## Crystals that contain titanium compared by density and maximum zone-centre phonon frequency without LO shift

Using UPET with PET-OMAD-S, density and maximum zone-centre phonon frequency without LO shift were calculated for 11 crystals that contain titanium. The table gives the results. No calculation lies behind the mean atomic mass. It is fixed by the composition in the formula.

| crystal | structure | density (g/cm³) | mean atomic mass (u) | max. phonon at Γ, no LO shift (cm⁻¹) |
|---|---|---|---|---|
| TiW | CsCl type | 12.413 | 115.9 | 262.06 |
| TiTa2NbRu4 | Cmmm | 12.441 | 113.4 | 253.29 |
| TiTe2 | Fd-3m | 6.470 | 101.0 | 258.66 |
| TiPtSi2 | P2_1/m | 8.131 | 74.8 | 385.44 |
| Hf3TiS8 | I-42m | 5.940 | 70.0 | 402.83 |
| Hf2TiSi6 | C222 | 6.965 | 63.7 | 361.62 |
| TiGe | zinc blende | 4.170 | 60.2 | 258.32 |
| Ti2P4Te | P-6m2 | 3.460 | 49.6 | 494.24 |
| SrTiSi2 | Pmc2_1 | 3.694 | 47.9 | 415.51 |
| Sr2TiSnO6 | P4/mmm | 5.775 | 43.8 | 793.25 |
| TiSiO4 | F-43m | 1.884 | 23.3 | 1056.91 |

- A higher maximum zone-centre phonon frequency without LO shift tends to come with a lower mean atomic mass in this set.
- Compare TiPtSi2 with TiGe. The maximum zone-centre phonon frequency without LO shift of TiPtSi2 is 385.44 cm⁻¹, that of TiGe 258.32 cm⁻¹, and yet the mean atomic mass of TiPtSi2 (74.8 u) is higher than that of TiGe (60.2 u).
- At 1056.91 cm⁻¹, the maximum zone-centre phonon frequency without LO shift of TiSiO4 is the highest in the set, while TiTa2NbRu4 sits at the bottom with 253.29 cm⁻¹.